For 6 films that contain copper, we calculated mean nearest-neighbour distance, surface energy and work function with PBE in Quantum ESPRESSO. The results are in the table.

```
crystal,crystal structure,film,mean nearest-neighbour distance (Å),surface energy (J/m²),work function (eV)
CaCu2Si2(100),I4/mmm,4.1 Å,2.460,1.15,3.8
Al4CuRh(100),I422,6.0 Å,2.477,1.51,4.3
CuPt(10-10),R-3m,5.5 Å,2.591,1.79,5.1
CoCu(10-10),P-3m1,6.5 Å,2.452,1.84,4.7
AlCu(11-20),WC type,7.0 Å,2.500,1.06,4.2
Al2NiCu(110),P4/mmm,8.3 Å,2.491,1.26,4.7
```

In most cases, the crystal with the higher surface energy also has the larger work function. Not all crystals follow this. CaCu2Si2(100) has a higher surface energy than AlCu(11-20), 1.15 J/m² against 1.06 J/m². Its work function, 3.8 eV, is still smaller than the 4.2 eV of AlCu(11-20). Of the crystals, 3 contain aluminium. Their mean surface energy is 1.28 J/m², against 1.59 J/m² for the others.